Calculated maximum shift of a host atom, defect formation energy and density of states near the Fermi level of oxygen interstitials

For 18 oxygen interstitials, the maximum shift of a host atom, defect formation energy and density of states near the Fermi level were determined by calculation. The method was PBEsol and the code was VASP.

| crystal | crystal structure | defect | max. shift of a host atom (Å) | defect formation energy (eV) | DOS within 0.4 eV of the Fermi level (states/eV per atom) |
|---|---|---|---|---|---|
| Si7C | Amm2 | O interstitial, cell of 33 atoms | 0.377 | −3.15 | 0.12 |
| W3MoSi8 | Cmmm | O interstitial, cell of 25 atoms | 0.207 | 1.24 | 0.17 |
| BaSrNb2O6 | Fm-3m | O interstitial, cell of 31 atoms | 1.051 | −1.80 | 0.22 |
| LaC2 | I4/mmm | O interstitial, cell of 25 atoms | 0.316 | −2.71 | 0.26 |
| ZrWC2 | R-3m | O interstitial, cell of 29 atoms | 0.210 | 1.82 | 0.29 |
| ZrHfTa2O8 | Pm | O interstitial, cell of 25 atoms | 0.268 | −2.54 | 0.30 |
| TaSnS2 | P6_3/mmc | O interstitial, cell of 33 atoms | 0.320 | −1.92 | 0.30 |
| TaNbCN | R3m | O interstitial, cell of 29 atoms | 0.326 | 0.73 | 0.31 |
| WSiGe | P4/nmm | O interstitial, cell of 25 atoms | 0.215 | 4.35 | 0.33 |
| TaNbMoP3 | P3m1 | O interstitial, +1% biaxial strain in the (0001) plane, cell of 25 atoms | 0.656 | 0.79 | 0.38 |
| Al | hcp | O interstitial, cell of 37 atoms | 0.166 | −3.49 | 0.40 |
| IrO2 | rutile | O interstitial, cell of 25 atoms | 0.601 | 3.57 | 0.45 |
| BaAl9Fe2 | P6/mmm | O interstitial, cell of 25 atoms | 0.251 | −1.34 | 0.47 |
| LaGa2 | Cmmm | O interstitial, −2.4% biaxial strain in the (11-20) plane, cell of 25 atoms | 0.394 | −3.78 | 0.51 |
| RhO2 | P4_2/mnm | O interstitial, cell of 25 atoms | 0.677 | 2.99 | 0.55 |
| HfIr3 | Cu3Au type | O interstitial, cell of 33 atoms | 0.142 | 0.49 | 0.63 |
| Ir3Mo | Cu3Au type | O interstitial, cell of 33 atoms | 0.206 | 2.06 | 0.74 |
| Rb | bcc | O interstitial, cell of 33 atoms | 1.154 | −2.98 | 0.82 |

The defect formation energy and the maximum shift of a host atom do not appear to be related in any systematic way here. Values of the maximum shift of a host atom range from 0.142 Å for the O interstitial in HfIr3 to 1.154 Å for the O interstitial in Rb. The 3 crystals that contain niobium have a mean maximum shift of a host atom of 0.678 Å, compared with 0.367 Å for the remainder.

Only neutral defects are considered, and their energies correspond to atoms being exchanged with the pure elements.